This entry collects the volume per atom, elastic constant C44 and elastic constant C13 of 9 crystals of three elements. All values come from PET-OMAD-S calculations run in UPET.

| crystal | volume per atom (Å³) | C44 (GPa) | C13 (GPa) |
|---|---|---|---|
| TaW2Mo (P4/mmm) | 16.0 | 89.18 | 188.8 |
| CoRuSi2 (P4/mmm) | 11.4 | 94.28 | 156.3 |
| LaSc2N3 (P-3m1) | 13.2 | 97.07 | 108.7 |
| AlGa4P5 (R3m) | 20.2 | 38.90 | 40.7 |
| HfGeN2 (P-6m2) | 12.1 | 43.49 | 38.9 |
| Al6BiSb5 (P-4m2) | 29.6 | 36.63 | 36.4 |
| SiGe4Sn (P3m1) | 24.1 | 27.77 | 34.8 |
| LiAlO2 (R-3m) | 8.0 | 50.53 | 24.8 |
| La3TeS2 (I4/mmm) | 27.4 | 1.14 | 7.7 |

As a rule, though with exceptions, a crystal whose volume per atom is larger has a lower elastic constant C44. Compare LaSc2N3 with LiAlO2. The former has the larger volume per atom, 13.2 Å³ against 8.0 Å³, but its elastic constant C44 is higher, 97.07 GPa against 50.53 GPa. The largest volume per atom in the set belongs to Al6BiSb5 (29.6 Å³), and the smallest belongs to LiAlO2 (8.0 Å³).